# Calculated band gap, volume per atom and maximum zone-centre phonon frequency without LO shift of crystals that contain rubidium

We report the calculated band gap, volume per atom and maximum zone-centre phonon frequency without LO shift of 10 crystals that contain rubidium. All values come from PBE runs in VASP 6.6.1.

```
crystal     structure  band gap (eV)  volume per atom (Å³)  max. phonon at Γ, no LO shift (cm⁻¹)
Rb2SiF6         Fm-3m            7.0                17.730                                 690.7
RbBr        CsCl type            3.9                36.969                                  62.5
CsRbICl           R3m            3.8                48.124                                 100.8
RbCaIBr2         Pmma            3.5                40.968                                 193.8
RbHO             Cmcm            2.9                18.473                                3704.2
Rb2NiF6         Fm-3m            1.7                17.816                                 599.4
Rb2S3          Cmc2_1            1.3                32.113                                 449.3
Rb2Mg2BiSb       P4mm            0.7                35.884                                 243.3
RbVCl3       P6_3/mmc            0.4                27.575                                 323.9
Rb2Na2PBr        P4mm            0.2                33.955                                 234.6
```

A larger volume per atom mostly goes with a lower maximum zone-centre phonon frequency without LO shift. The trend does not hold for CsRbICl and RbBr. Although the volume per atom of CsRbICl is larger (48.124 Å³ versus 36.969 Å³), its maximum zone-centre phonon frequency without LO shift, 100.8 cm⁻¹, is higher than that of RbBr, 62.5 cm⁻¹.